**Crystals that contain indium: densities of states near the Fermi level**

What follows is a table of densities of states near the Fermi level for 9 crystals that contain indium, computed with LDA in CP2K 2026.2. The crystal structures had been relaxed with PBEsol before these calculations. Mean atomic masses are taken from the formulas rather than calculated.

| crystal | structure | DOS within 0.2 eV of the Fermi level (states/eV per atom) | mean atomic mass (u) |
|---|---|---|---|
| AgInTe2 | R-3m | 0.549 | 119.47 |
| InCu | R-3m | 0.399 | 89.18 |
| InNi | P6/mmm | 0.522 | 86.76 |
| Zr2InC | P6_3/mmc | 0.290 | 77.32 |
| InAgS2 | P3m1 | 0.193 | 71.70 |
| GaIn2AsN2 | Imm2 | 0.168 | 67.05 |
| Ti4In2CO | P-3m1 | 0.548 | 56.14 |
| Mn2InB2 | Cmmm | 0.752 | 49.26 |
| TiIn3O6 | R3 | 0.334 | 48.83 |

No clear trend links mean atomic mass to density of states near the Fermi level in this set. The highest density of states near the Fermi level in the table belongs to Mn2InB2 at 0.752 states/eV per atom, and the lowest to GaIn2AsN2 at 0.168 states/eV per atom. Between Mn2InB2 and TiIn3O6 there is little difference in mean atomic mass (49.26 u vs. 48.83 u), but a clear one in density of states near the Fermi level (0.752 states/eV per atom vs. 0.334 states/eV per atom).